For 19 point defects in crystals that contain germanium, I give the maximum gap near the Fermi level and change in volume per atom below. These are calculated values, obtained with PBEsol as implemented in GPAW 26.7.0.

| crystal | crystal structure | defect | max. gap near the Fermi level (eV) | change in volume (%) |
|---|---|---|---|---|
| Si3Ge3N8 | P-6 | 4.17% O | 2.664 | 1.12 |
| GeC | P6_3mc | Al-doped, −2% biaxial strain in the (0001) plane, cell of 32 atoms | 1.759 | 0.33 |
| ZrGePb2O6 | I4mm | 8.33% N | 1.570 | 0.81 |
| Ge3N4 | P6_3/m | O-doped, cell of 28 atoms | 1.518 | 1.98 |
| ZrPtGe | half-Heusler | Ti-doped, cell of 24 atoms | 1.214 | -1.19 |
| GeSnO4 | Cmmm | Si-doped, cell of 24 atoms | 1.204 | -1.93 |
| GeO2 | rutile | 12.5% Sb | 0.736 | 5.47 |
| Si5Ge | Imm2 | 4% As | 0.490 | 0.02 |
| GeS | Pnma | Sb-doped, cell of 32 atoms | 0.456 | 1.78 |
| ZnGeP2 | I-42d | Sn-doped, cell of 32 atoms | 0.445 | 2.13 |
| Li2GePbSe4 | I-4 | Sn-doped, cell of 32 atoms | 0.380 | -0.28 |
| SiGe | I-4m2 | C-doped, −0.8% biaxial strain in the (001) plane, cell of 30 atoms | 0.362 | -2.70 |
| SiGe2 | I-4m2 | 25% Sb | 0.350 | 8.99 |
| Si3GeSn | Cm | Bi-doped, cell of 30 atoms | 0.332 | 0.65 |
| Ge6Te3SeS2 | P1 | P-doped, cell of 24 atoms | 0.302 | -1.60 |
| Si5Ge3 | Pm | Al-doped, cell of 32 atoms | 0.296 | 0.85 |
| Si7Ge | Cm | 3.57% Mg | 0.280 | 1.72 |
| SiGe3 | R3m | P-doped, cell of 28 atoms | 0.265 | 0.66 |
| Si7Ge5 | R3 | 14.3% P | 0.200 | -0.63 |

Of all entries, Si3Ge3N8 with 4.17% O shows the largest maximum gap near the Fermi level, 2.664 eV. At the other end is Si7Ge5 with 14.3% P, with 0.200 eV. In this table, the maximum gap near the Fermi level and the change in volume per atom show no clear relation.